This table gives the effective electron mass, density and minimum direct gap of 6 crystals of space group I4/mmm, as obtained from PBE calculations carried out in VASP. The column with the mean atomic mass contains no calculated values. These follow from the formula of each crystal.

| crystal | mean atomic mass (u) | electron mass (mₑ) | density (g/cm³) | minimum direct gap (eV) |
|---|---|---|---|---|
| ZnPb2Cl6 | 76.9 | 0.428 | 5.126 | 2.78 |
| NaAgS | 54.3 | 0.441 | 3.170 | 2.47 |
| Li2Nb2CdO7 | 35.3 | 0.449 | 4.927 | 2.21 |
| SiO2 | 20.0 | 0.595 | 1.864 | 5.36 |
| Ba2ZnN2 | 73.6 | 0.781 | 5.345 | 0.61 |
| Ca2ZnN2 | 34.7 | 1.232 | 3.538 | 0.98 |

The density ranges from 1.864 g/cm³ for SiO2 to 5.345 g/cm³ for Ba2ZnN2. Looking down the table, one sees that the mean atomic mass mostly follows the density: crystals with a higher density usually have a higher mean atomic mass. The trend does not hold for Li2Nb2CdO7 and NaAgS. Although Li2Nb2CdO7 has the higher density of the two (4.927 g/cm³ against 3.170 g/cm³), its mean atomic mass is lower than that of NaAgS (35.3 u against 54.3 u). The atoms of NaAgS are heavier on average, yet it is less dense than Li2Nb2CdO7. They occupy more space (28.448 Å³ against 11.912 Å³ per atom), and density is mean atomic mass over volume per atom.